The maximum atomic spin moments given here for 11 crystals of four elements are computed values. They come from PBE calculations carried out with SIESTA 5.4.2. The crystal structures were relaxed beforehand with PBEsol. The mean atomic mass is not a calculated result. It follows directly from the chemical formula.

| crystal | structure | mean atomic mass (u) | max. spin moment of an atom (μB) |
|---|---|---|---|
| Cs3V2CrF12 | Amm2 | 43 | 2.8 |
| GaFe2BiO6 | R3 | 49 | 3.6 |
| Al4FeHgS8 | F-43m | 44 | 3.4 |
| Hf2TiVO8 | Cmm2 | 49 | 0.9 |
| Mg2CdCo3O6 | R3 | 36 | 2.6 |
| MnCoNi5Pd | P4/mmm | 64 | 3.6 |
| NaCr2AgF8 | Immm | 32 | 2.8 |
| Hf4CrCN4 | R3m | 83 | 2.2 |
| MnCo4Ni2Pt | I4/mmm | 75 | 3.2 |
| MnCdTeSe | R3m | 93 | 4.5 |
| Li2FeP2S6 | P312 | 29 | 3.4 |

The maximum atomic spin moment of MnCdTeSe is the largest in this set, at 4.5 μB. At the other end, Hf2TiVO8 has a maximum atomic spin moment of 0.9 μB. No clear trend links the maximum atomic spin moment to the mean atomic mass here. Of the crystals listed, 3 contain manganese. These have a mean maximum atomic spin moment of 3.8 μB, compared with 2.7 μB for the remainder.